# Computed minimum optical phonon frequency, maximum zone-centre phonon frequency without LO shift and lattice parameter a of crystals of the Cu3Au type

For 7 crystals of the Cu3Au type, the table gives the minimum optical phonon frequency, maximum zone-centre phonon frequency without LO shift and lattice parameter a that UPET yields at the PET-OMAD-S level. The column for mean atomic mass follows directly from each formula and involves no calculation of the crystal.

```
crystal,mean atomic mass (u),min. optical phonon at Γ (cm⁻¹),"max. phonon at Γ, no LO shift (cm⁻¹)",a (Å)
BaHg3,185,15.26,91.50,4.899
HgSb3,141,-42.73,96.76,4.680
NaHg3,156,45.07,148.79,4.527
CdAg3,109,106.22,162.98,4.106
Cu3Sn,77,100.32,207.98,3.810
CuMo3,88,181.39,251.06,3.851
YAl3,42,157.71,288.06,4.225
```

A larger lattice parameter a tends to go with a higher mean atomic mass in this set. YAl3 and CuMo3 run against this tendency: YAl3 has the larger lattice parameter a of the two (4.225 Å against 3.851 Å), yet its mean atomic mass, 42 u, is lower than that of CuMo3, 88 u.

BaHg3 shows the largest lattice parameter a in the table (4.899 Å), while Cu3Sn shows the smallest (3.810 Å). The 3 crystals that contain mercury have a mean lattice parameter a of 4.702 Å, the others one of 3.998 Å.

In the table of phonon frequencies, a negative value represents an imaginary frequency. A structure with such a frequency is not stable in this form.